Calculated values of formation energy, mean nearest-neighbour distance and density are reported here for 11 crystals of three elements. They were obtained with SIESTA at the revPBE level. Unlike the other columns, the mean atomic mass is obtained from the formula alone and not from the calculations.

```
crystal   structure  formation energy (eV/atom)  mean nearest-neighbour distance (Å)  mean atomic mass (u)  density (g/cm³)
Mn3AlC        Pm-3m                       -0.22                               2.0751                  40.8             6.01
PdPt3Si4         Pm                       -0.57                               2.4594                 100.5            10.75
TaVC           P3m1                       -0.56                               2.1071                  81.3            10.64
Ta2NbP3         P-6                       -0.40                               2.4476                  91.3             8.29
WMoO6          R-3m                       -1.96                               1.9182                  47.0             5.52
Hf3NbN4      P4/mmm                       -1.60                               2.2349                  85.6            12.13
HfTaO4        P-4m2                       -2.75                               2.0649                  70.6            10.43
Y3InN4         Pmmm                       -1.30                               2.4324                  54.7             6.21
InCu3O2        Pmma                       -0.34                               1.9783                  56.2             5.65
Sr3Mo2O7     I4/mmm                       -2.44                               2.1632                  47.2             5.60
TaNbSb2        Imm2                        0.02                               2.8277                 129.3             9.78
```

Across the table, the mean nearest-neighbour distance is largest for TaNbSb2 (2.8277 Å) and smallest for WMoO6 (1.9182 Å). There is a broad tendency for the mean atomic mass to increase with the mean nearest-neighbour distance: entries with a larger mean nearest-neighbour distance mostly show a higher mean atomic mass. Y3InN4 and TaVC provide a counterexample. The mean nearest-neighbour distance of Y3InN4 is larger (2.4324 Å against 2.1071 Å), but the mean atomic mass of Y3InN4 is lower (54.7 u against 81.3 u). A comparison of Sr3Mo2O7 with HfTaO4 gives a further counter-example. Despite its larger mean nearest-neighbour distance (2.1632 Å, against 2.0649 Å for HfTaO4), Sr3Mo2O7 shows a mean atomic mass of 47.2 u, which is lower than the value of 70.6 u obtained for HfTaO4. A similar mean nearest-neighbour distance does not imply a similar mean atomic mass: Ta2NbP3 and Y3InN4 have a mean nearest-neighbour distance of 2.4476 Å and 2.4324 Å respectively, whereas their mean atomic masses are 91.3 u and 54.7 u.